I have now computed density of states near the Fermi level and formation energy for 12 crystals of space group I4mm with r2SCAN, running the unnamed code, and the results are collected in the following table.

```
crystal    DOS within 0.2 eV of the Fermi level (states/eV per atom)  formation energy (eV/atom)
Ti3NbGe2                                                         0.7                      -0.611
LaAl3Au                                                          0.2                      -0.726
AlCoAg                                                           0.4                       0.022
VWO5                                                             0.3                      -2.231
Al2CuMo2                                                         0.6                      -0.051
SrRhGe3                                                          0.3                      -0.604
TiTaNbC3                                                         0.3                      -0.868
SrZnOsO4                                                         0.4                      -1.500
SrAuGe3                                                          0.2                      -0.412
SrZnRuO4                                                         0.5                      -1.555
AlCuAg                                                           0.2                      -0.092
LaNi2SiBi                                                        0.6                      -0.580
```

AlCoAg comes out with the highest formation energy in the table, 0.022 eV/atom, while the lowest formation energy, -2.231 eV/atom, belongs to VWO5. I see no clear relation between density of states near the Fermi level and formation energy in this table. These results do not establish that all of the crystals can be made. Some of them exist so far only on paper.